For 16 crystals that contain copper, we calculated Fermi velocity and mean nearest-neighbour distance with LDA as implemented in VASP 6.6.1, and the results are collected below. Unlike the other columns, the mean atomic mass needs no calculation, since the formula fixes it.

\begin{tabular}{lrrr}
\hline
crystal & mean Fermi velocity (×10⁵ m/s) & mean atomic mass (u) & mean nearest-neighbour distance (Å) \\
\hline
CuPt3 (Pmmm) & 2.766 & 162.2 & 2.6588 \\
CuPt3 (I4/mmm) & 2.658 & 162.2 & 2.7031 \\
TaCuRu2 (Heusler) & 3.165 & 111.7 & 2.6115 \\
CuSbTe2 (P3m1) & 4.274 & 110.1 & 2.6188 \\
CuSnSb2 (R3m) & 6.577 & 106.4 & 2.5815 \\
InCuAgSn (P3m1) & 9.875 & 101.2 & 2.5799 \\
InCuPd2 (P4/mmm) & 6.666 & 97.8 & 2.7078 \\
NiCu2Hg (P4/mmm) & 5.809 & 96.6 & 2.6075 \\
CuRh (WC type) & 2.675 & 83.2 & 2.5912 \\
CuRu (Cmmm) & 3.709 & 82.3 & 2.5405 \\
NiCuRu2 (Cm) & 2.558 & 81.1 & 2.4893 \\
Li2CuBi (Heusler) & 7.483 & 71.6 & 2.7305 \\
Cu2AsBr (R3m) & 5.163 & 70.5 & 2.3016 \\
Cu2SeO (C2) & 4.835 & 55.5 & 2.0406 \\
GaCuO2 (R3m) & 1.843 & 41.3 & 1.8823 \\
CuScO2 (P4/mmm) & 5.501 & 35.1 & 2.0028 \\
\hline
\end{tabular}

The Fermi velocity runs from 1.843 ×10⁵ m/s for GaCuO2 up to 9.875 ×10⁵ m/s for InCuAgSn. Knowing the mean nearest-neighbour distance of a crystal here tells you little about its Fermi velocity.